Listed here are 6 crystals with the half-Heusler structure with their minimum direct gap and effective electron mass. All values were calculated with LDA in Elk. With r2SCAN, the crystal structures had been relaxed prior to the calculations reported here.

| crystal | minimum direct gap (eV) | electron mass (mₑ) |
|---|---|---|
| TaTlPt | 0.988 | 0.720 |
| TaInPt | 0.940 | 0.197 |
| TaGaPt | 0.921 | 0.182 |
| TaAlPt | 0.502 | 0.128 |
| NbInPt | 0.469 | 0.117 |
| NbGaPt | 0.450 | 0.107 |

Without a single exception, ranking the entries by effective electron mass gives the same sequence as ranking them by minimum direct gap. Of all entries, TaTlPt has the largest minimum direct gap (0.988 eV) and NbGaPt the smallest (0.450 eV). The minimum direct gap rises steadily along TaAlPt 0.502 eV, TaGaPt 0.921 eV, TaInPt 0.940 eV, TaTlPt 0.988 eV, where a single element is replaced by the next one down its group.